The following table holds calculated mean nearest-neighbour distance, density of states near the Fermi level and work function for 6 films with (111) faces. The calculations used PBEsol and were run in GPAW.

| crystal | crystal structure | film | mean nearest-neighbour distance (Å) | DOS within 0.2 eV of the Fermi level (states/eV per atom) | work function (eV) |
|---|---|---|---|---|---|
| CoSi2(111) | fluorite | 15.3 Å | 2.294 | 0.458 | 5.15 |
| Fe(111) | bcc | 8.9 Å | 2.357 | 1.264 | 4.09 |
| TaCo3(111) | Cu3Au type | 10.4 Å | 2.497 | 1.406 | 5.03 |
| Mo(111) | – | 8 Å, Mo at the surface | 2.560 | 0.738 | 4.11 |
| Rh(111) | fcc | 6.6 Å | 2.636 | 1.680 | 5.19 |
| Al(111) | fcc | 11.6 Å | 2.842 | 0.428 | 4.18 |

No crystal here exceeds Al(111) in mean nearest-neighbour distance, and none falls below CoSi2(111). No tendency connects the mean nearest-neighbour distance with the work function among these crystals.